### Crystals of space group C2: calculated band gaps

Using VASP 6.6.1, I obtained the band gaps of 10 crystals of space group C2 at the mBJ level. These calculated values are listed in the table. I took the crystal structures from earlier relaxations performed with r2SCAN. Unlike the other columns, the mean atomic mass is not a result of the calculations but is fixed by the formula.

| crystal | band gap (eV) | mean atomic mass (u) |
|---|---|---|
| ZnAlInTe2S2 | 1.797 | 75.21 |
| Y3Ta2Al3O14 | 4.594 | 42.43 |
| LaTa2AlO8 | 4.829 | 54.65 |
| Lu3Y3Ta2O14 | 4.532 | 62.61 |
| Al2Ga4PN5 | 2.019 | 36.16 |
| LaTa2AlS8 | 1.341 | 65.36 |
| SiGeSe2S2 | 2.521 | 53.80 |
| LaTa2AlSe8 | 0.663 | 96.63 |
| MgAlInTe2S2 | 2.242 | 69.35 |
| TiSi2O6 | 5.094 | 22.23 |

The calculated band gap is smallest for LaTa2AlSe8, with 0.663 eV, and largest for TiSi2O6, with 5.094 eV. I observe a general tendency for the mean atomic mass to be lower in crystals whose band gap is larger, with some exceptions. An exception is LaTa2AlO8: its band gap of 4.829 eV is larger than that of Al2Ga4PN5 (2.019 eV), but its mean atomic mass is higher, 54.65 u compared with 36.16 u.